Calculations with revPBE in GPAW 26.7.0 give the lattice parameter a, density of states near the Fermi level, density and Fermi velocity of the 10 crystals with the bcc structure collected in the table.

| crystal | a (Å) | DOS within 0.2 eV of the Fermi level (states/eV per atom) | density (g/cm³) | mean Fermi velocity (×10⁵ m/s) |
|---|---|---|---|---|
| Sb | 3.80 | 0.64 | 7.4 | 13.893 |
| Fe | 2.86 | 0.98 | 7.9 | 3.839 |
| Pt | 3.17 | 1.02 | 20.3 | 6.561 |
| Au | 3.34 | 0.30 | 17.5 | 13.582 |
| Mo | 3.17 | 0.64 | 10.0 | 7.614 |
| Nb | 3.32 | 1.57 | 8.4 | 5.440 |
| V | 3.02 | 1.83 | 6.1 | 3.782 |
| Ta | 3.34 | 1.37 | 16.2 | 5.753 |
| Mn | 2.82 | 2.04 | 8.1 | 2.523 |
| Al | 3.25 | 0.44 | 2.6 | 15.853 |

Crystals with a higher Fermi velocity mostly have a lower density of states near the Fermi level. An exception is Ta: its Fermi velocity is higher than that of Fe (5.753 ×10⁵ m/s against 3.839 ×10⁵ m/s), yet its density of states near the Fermi level is higher (1.37 states/eV per atom against 0.98 states/eV per atom).

The density of states near the Fermi level ranges from 0.30 states/eV per atom for Au to 2.04 states/eV per atom for Mn. Although Fe and V are almost alike in Fermi velocity (3.839 ×10⁵ m/s against 3.782 ×10⁵ m/s), they are clearly apart in density of states near the Fermi level, with 0.98 states/eV per atom and 1.83 states/eV per atom.